# Mean nearest-neighbour distance and surface energy calculated for films with (0001) faces

The table below lists the mean nearest-neighbour distance and surface energy of 8 films with (0001) faces. All values were calculated with PET-OMAD-S+D3(BJ) in UPET.

| crystal | crystal structure | film | mean nearest-neighbour distance (Å) | surface energy (J/m²) |
|---|---|---|---|---|
| Si3N4(0001) | P6_3/m | 7.3 Å | 1.677 | 3.2 |
| Ge3N4(0001) | P6_3/m | 4.6 Å | 1.782 | 2.5 |
| Sn3N4(0001) | P6_3/m | 8.7 Å | 2.006 | 1.9 |
| GeO2(0001) | P3_121 | 5.6 Å | 1.700 | 1.9 |
| Rh2O3(0001) | R-3c | 6.9 Å | 1.950 | 1.9 |
| AlGaO3(0001) | R-3 | 17.7 Å | 1.861 | 1.6 |
| MgSnO3(0001) | R-3 | 9.4 Å | 1.988 | 1.4 |
| In2S3(0001) | R-3c | 5.9 Å | 2.440 | 0.6 |

At the upper end of the mean nearest-neighbour distance values is In2S3(0001), with 2.440 Å. At the lower end is Si3N4(0001), with 1.677 Å. The mean nearest-neighbour distance and the surface energy mostly move in opposite directions. A crystal with a larger mean nearest-neighbour distance usually has a lower surface energy.

Compare Sn3N4(0001) and AlGaO3(0001): the mean nearest-neighbour distance is larger for Sn3N4(0001) (2.006 Å as opposed to 1.861 Å), yet the surface energy of Sn3N4(0001) is higher, at 1.9 J/m² against 1.6 J/m². The mean nearest-neighbour distance of Si3N4(0001) (1.677 Å) is close to that of GeO2(0001) (1.700 Å), but the surface energy is clearly different, at 3.2 J/m² against 1.9 J/m².